r2SCAN+D3(BJ) calculations in VASP give the density of states near the Fermi level and maximum shift of a host atom of the 10 point defects in crystals that contain tantalum listed here.

| crystal | crystal structure | defect | DOS within 0.4 eV of the Fermi level (states/eV per atom) | max. shift of a host atom (Å) |
|---|---|---|---|---|
| TaWSe4 | P-3m1 | H interstitial, cell of 37 atoms | 0.406 | 0.08 |
| TaSe2 | P6_3/mmc | Ta vacancy (site 2 of 2), cell of 35 atoms | 0.503 | 0.09 |
| TaWSe3S | P3m1 | Se-on-S antisite, cell of 24 atoms | 0.336 | 0.03 |
| TaNbPdS6 | Cm | S vacancy (site 1 of 6), cell of 26 atoms | 0.252 | 0.29 |
| TiTa2MoS8 | Pmm2 | Mo-on-Ta antisite (site 2 of 2), cell of 24 atoms | 0.540 | 0.05 |
| HfTaSe4 | P-3m1 | Hf vacancy, cell of 23 atoms | 0.586 | 0.02 |
| TaWSe2S2 | P3m1 | Ta vacancy, cell of 23 atoms | 0.240 | 0.16 |
| ZrTaS4 | P2/m | Ta-on-Zr antisite, cell of 24 atoms | 0.384 | 0.12 |
| ZrTaSnSe6 | P3m1 | Se interstitial, cell of 37 atoms | 0.256 | 1.18 |
| HfTaTe4 | P-3m1 | Ta vacancy, cell of 23 atoms | 0.401 | 0.09 |

The maximum shift of a host atom mostly falls as the density of states near the Fermi level rises: a higher density of states near the Fermi level tends to mean a smaller maximum shift of a host atom. One exception is the Ta vacancy in TaSe2. Its density of states near the Fermi level is higher than that of the Se-on-S antisite in TaWSe3S, 0.503 states/eV per atom against 0.336 states/eV per atom, but its maximum shift of a host atom is larger, 0.09 Å against 0.03 Å. The largest maximum shift of a host atom in the table belongs to the Se interstitial in ZrTaSnSe6, 1.18 Å, the smallest to the Hf vacancy in HfTaSe4, 0.02 Å.